Results for point defects in crystals that contain silver: maximum atomic spin moment, maximum gap near the Fermi level and defect formation energy

The table lists the maximum atomic spin moment, maximum gap near the Fermi level and defect formation energy of 7 point defects in crystals that contain silver. All values come from calculations with PBEsol in Quantum ESPRESSO 7.5.

```json
[
  {"crystal": "CoAgO2", "crystal structure": "R-3m", "defect": "Ag vacancy, cell of 27 atoms", "max. spin moment of an atom (μB)": 0.1, "max. gap near the Fermi level (eV)": 0.3, "defect formation energy (eV)": 0.543},
  {"crystal": "CrAgS2", "crystal structure": "R3m", "defect": "Ag vacancy, cell of 27 atoms", "max. spin moment of an atom (μB)": 2.6, "max. gap near the Fermi level (eV)": 0.5, "defect formation energy (eV)": 0.205},
  {"crystal": "AgPS3", "crystal structure": "C2/m", "defect": "S-on-Ag antisite, cell of 30 atoms", "max. spin moment of an atom (μB)": 0.1, "max. gap near the Fermi level (eV)": 0.7, "defect formation energy (eV)": 1.206},
  {"crystal": "Cs2YAgBr6", "crystal structure": "Fm-3m", "defect": "Br vacancy, cell of 29 atoms", "max. spin moment of an atom (μB)": 0.2, "max. gap near the Fermi level (eV)": 1.2, "defect formation energy (eV)": 3.490},
  {"crystal": "LiTa2AgO6", "crystal structure": "R3", "defect": "Ta vacancy (site 2 of 2), cell of 39 atoms", "max. spin moment of an atom (μB)": 0.3, "max. gap near the Fermi level (eV)": 1.9, "defect formation energy (eV)": 13.277},
  {"crystal": "YAgO2", "crystal structure": "P6_3/mmc", "defect": "Y vacancy, cell of 31 atoms", "max. spin moment of an atom (μB)": 0.3, "max. gap near the Fermi level (eV)": 2.4, "defect formation energy (eV)": 12.869},
  {"crystal": "Li4AgF5", "crystal structure": "C2/m", "defect": "Li vacancy (5-fold site), cell of 29 atoms", "max. spin moment of an atom (μB)": 0.2, "max. gap near the Fermi level (eV)": 2.9, "defect formation energy (eV)": 4.862}
]
```

Of all entries, the Ta vacancy in LiTa2AgO6 has the highest defect formation energy (13.277 eV) and the Ag vacancy in CrAgS2 the lowest defect formation energy (0.205 eV). A higher defect formation energy generally goes along with a larger maximum gap near the Fermi level in this table, although the trend is not strict. The Ta vacancy in LiTa2AgO6 runs against this trend. Its defect formation energy is higher than that of the Li vacancy in Li4AgF5 (13.277 eV against 4.862 eV), yet its maximum gap near the Fermi level is smaller (1.9 eV against 2.9 eV). The mean defect formation energy is 8.896 eV for the 3 crystals that contain oxygen and 2.441 eV for all other entries.

Each defect is neutral, and its energy counts atoms as exchanged with the pure elements.